This table holds 11 films with (10-10) faces. Its columns give the mean nearest-neighbour distance, minimum direct gap, ionisation energy and surface energy. All values came from PBEsol calculations in VASP 6.6.1.

```
crystal            crystal structure    film  mean nearest-neighbour distance (Å)  minimum direct gap (eV)  ionisation energy (eV)  surface energy (J/m²)
ZnTe(10-10)                 wurtzite  11.1 Å                                2.582                      1.7                     5.2                    0.3
CdHgS2(10-10)                 P6_3mc  10.8 Å                                2.465                      0.7                     5.6                    0.4
InSb(10-10)                 wurtzite   8.0 Å                                2.791                      0.7                     4.6                    0.4
YF3(10-10)                     P-3m1  10.2 Å                                2.222                      7.0                     8.9                    0.4
MgSe(10-10)                 wurtzite   7.3 Å                                2.497                      2.7                     6.3                    0.5
BaZnO2(10-10)                 P3_121   6.8 Å                                2.057                      2.0                     4.2                    0.9
Sc2GaInO6(10-10)               P-3m1   8.7 Å                                2.027                      2.1                     5.9                    0.9
MgO(10-10)                  wurtzite  14.3 Å                                1.942                      3.0                     5.5                    1.4
BeO(10-10)                  wurtzite  11.7 Å                                1.598                      5.9                     7.1                    1.5
ScAl2Ga3N6(10-10)               P31m  14.5 Å                                1.895                      2.3                     6.0                    2.1
ZrHfC2(10-10)                   R-3m   3.8 Å                                2.161                      0.5                     3.6                    3.0
```

The mean nearest-neighbour distance was largest for InSb(10-10) (2.791 Å) and smallest for BeO(10-10) (1.598 Å). Mean nearest-neighbour distance and surface energy tended to move in opposite directions. A larger mean nearest-neighbour distance usually came with a lower surface energy. Compare ZrHfC2(10-10) with MgO(10-10). The mean nearest-neighbour distance of ZrHfC2(10-10) was 2.161 Å, that of MgO(10-10) was 1.942 Å. The surface energy came to 3.0 J/m² and 1.4 J/m². So the surface energy of ZrHfC2(10-10) was higher, against the tendency.